The table below lists the mean nearest-neighbour distance, band gap, density and effective hole mass of 11 crystals of space group Pna2_1. All values were calculated with PBE in VASP.

```
crystal  mean nearest-neighbour distance (Å)  band gap (eV)  density (g/cm³)  hole mass (mₑ)
ScGaN2                                  2.00            3.2             4.52             6.8
CrInO3                                  2.03            0.5             6.54             2.5
RbAlO2                                  2.07            3.7             3.72             1.9
MgSiN2                                  1.84            4.0             3.08             1.5
ZnSiN2                                  1.83            3.2             4.77             1.2
LiGaO2                                  1.90            3.2             4.04             1.2
MgGeN2                                  1.93            2.6             4.30             0.6
CdP2                                    2.32            1.4             4.03             0.5
InAlN2                                  1.97            1.5             5.40             0.5
CdSb2                                   2.84            0.5             5.30             0.4
MgSiAs2                                 2.43            1.4             3.47             0.3
```

For CdSb2, the mean nearest-neighbour distance is largest in the table, at 2.84 Å. For ZnSiN2, it is smallest, at 1.83 Å. In general, the mean nearest-neighbour distance tends to be smaller where the band gap is larger. This is a tendency, not a strict rule. Not all crystals follow the trend, as RbAlO2 and MgGeN2 show. The band gap is larger for RbAlO2 (3.7 eV versus 2.6 eV), but the mean nearest-neighbour distance of RbAlO2, 2.07 Å, is larger than that of MgGeN2, 1.93 Å.